This table summarises the distance to the site's neighbours and change in volume per atom of 15 point defects in crystals that contain copper. Each value comes from an r2SCAN+rVV10 calculation run in the unnamed plane-wave code.

| crystal | crystal structure | defect | mean distance to neighbours (Å) | change in volume (%) |
|---|---|---|---|---|
| Cu3AsS4 | Pmn2_1 | Hg-doped, cell of 32 atoms | 2.55 | 3.38 |
| CrCuS2 | R3m | Sn-doped, cell of 28 atoms | 2.67 | 3.11 |
| CuInS2 | I-42d | 12.5% Mo | 2.31 | 1.99 |
| Cu3PS4 | Pmn2_1 | Sb-doped, cell of 64 atoms | 2.38 | 1.53 |
| Cu | fcc | 3.7% V | 2.55 | 1.42 |
| MgCu2SiS4 | Pmn2_1 | Ga-doped, cell of 32 atoms | 2.26 | 1.08 |
| GaCuHg2S4 | I-4 | In-doped, cell of 32 atoms | 2.51 | 1.00 |
| YCuO2 | R-3m | Cd-doped, cell of 28 atoms | 2.19 | 0.99 |
| CuPt7 | Fm-3m | Au-doped, cell of 32 atoms | 2.77 | 0.47 |
| Cu3Au | Cu3Au type | Zn-doped, cell of 32 atoms | 2.65 | 0.43 |
| ZnCu2SiTe4 | I-42m | Fe-doped, cell of 32 atoms | 2.57 | −0.07 |
| CuPN2 | I-42d | Ni-doped, cell of 64 atoms | 2.07 | −0.07 |
| GaCuSe2 | I-42d | Fe-doped, cell of 32 atoms | 2.40 | −0.23 |
| In4CuAg3Te8 | P-4 | Sb-doped, cell of 32 atoms | 2.70 | −0.32 |
| CdCu2SnTe2S2 | Fmm2 | 20% Ga | 2.49 | −0.46 |

The change in volume per atom does not appear to follow the distance to the site's neighbours in any consistent way here. Hg-doped Cu3AsS4 tops the table for change in volume per atom with 3.38 %, while CdCu2SnTe2S2 with 20% Ga comes last with −0.46 %. The mean change in volume per atom is −0.28 % among the 3 crystals that contain tellurium and 1.26 % among the rest. A near-identical distance to the site's neighbours, 2.67 Å for Sn-doped CrCuS2 and 2.65 Å for Zn-doped Cu3Au, does not bring a similar change in volume per atom. The values are 3.11 % and 0.43 %.